## Calculated change in volume per atom, distance to the site's neighbours and density of states near the Fermi level for a set of point defects in crystals that contain lanthanum

Here we give the change in volume per atom, distance to the site's neighbours and density of states near the Fermi level for 8 point defects in crystals that contain lanthanum. These are calculated values, obtained with PBE in VASP.

| crystal | crystal structure | defect | change in volume (%) | mean distance to neighbours (Å) | DOS within 0.4 eV of the Fermi level (states/eV per atom) |
|---|---|---|---|---|---|
| LaPt5 | P6/mmm | 10% Cu | -1.43 | 2.66 | 0.7 |
| LaIn3 | Cu3Au type | 16.7% Sb | 0.61 | 3.40 | 0.6 |
| LaRu3B2 | P6/mmm | 25% Y | -0.83 | 3.17 | 0.7 |
| La3Sn7 | Cmmm | 14.3% In | -0.13 | 3.36 | 0.6 |
| La2H5 | I4_1/amd | 5% F | 0.41 | 2.65 | 0.2 |
| LaSi | Cmcm | 25% Zr | -7.18 | 3.33 | 0.7 |
| LaSi2 | I4_1/amd | Ge-doped, cell of 30 atoms | 0.57 | 2.49 | 0.5 |
| LaInPtSi2 | Pmm2 | 12.5% Ge | 0.99 | 2.69 | 0.4 |

On the whole, the larger the change in volume per atom, the lower the density of states near the Fermi level. The trend has exceptions. LaIn3 with 16.7% Sb has a larger change in volume per atom than La2H5 with 5% F (0.61 % against 0.41 %), yet its density of states near the Fermi level, 0.6 states/eV per atom, is higher than that of La2H5 with 5% F, 0.2 states/eV per atom.